For 10 crystals of space group Fmmm we computed the mean nearest-neighbour distance, density and formation energy with PET-OMat-S in UPET 0.3.1, and the results are collected in the table. The mean atomic mass is included for reference and is simply worked out from the formula of each crystal.

| crystal | mean nearest-neighbour distance (Å) | mean atomic mass (u) | density (g/cm³) | formation energy (eV/atom) |
|---|---|---|---|---|
| InTlAsBr | 2.91 | 119 | 6.4 | -0.347 |
| InTlAsCl | 2.85 | 107 | 6.0 | -0.452 |
| Rb2P3 | 2.73 | 53 | 2.6 | -0.452 |
| Zr2CN | 2.31 | 52 | 6.9 | -1.418 |
| Nb3Al7Pt2 | 2.76 | 71 | 7.3 | -0.367 |
| Fe2Ru | 2.48 | 71 | 9.2 | 0.171 |
| Co7Pd | 2.46 | 65 | 9.4 | 0.047 |
| Re2W | 2.71 | 185 | 19.9 | 0.201 |
| InTlAsI | 2.99 | 130 | 6.5 | -0.212 |
| AgMo4 | 2.71 | 98 | 10.1 | 0.195 |

Re2W has the highest formation energy in the table, at 0.201 eV/atom, and Zr2CN has the lowest formation energy, at -1.418 eV/atom. The density and the formation energy broadly move together here. Where the density is higher, the formation energy is mostly higher too. An example that breaks the trend is Zr2CN, which has a higher density than InTlAsBr (6.9 g/cm³ and 6.4 g/cm³) but a formation energy that is lower (-1.418 eV/atom and -0.347 eV/atom). A clear example of a group trend is InTlAsCl -0.452 eV/atom, InTlAsBr -0.347 eV/atom, InTlAsI -0.212 eV/atom: one element moves down its group, and with each step the formation energy goes up.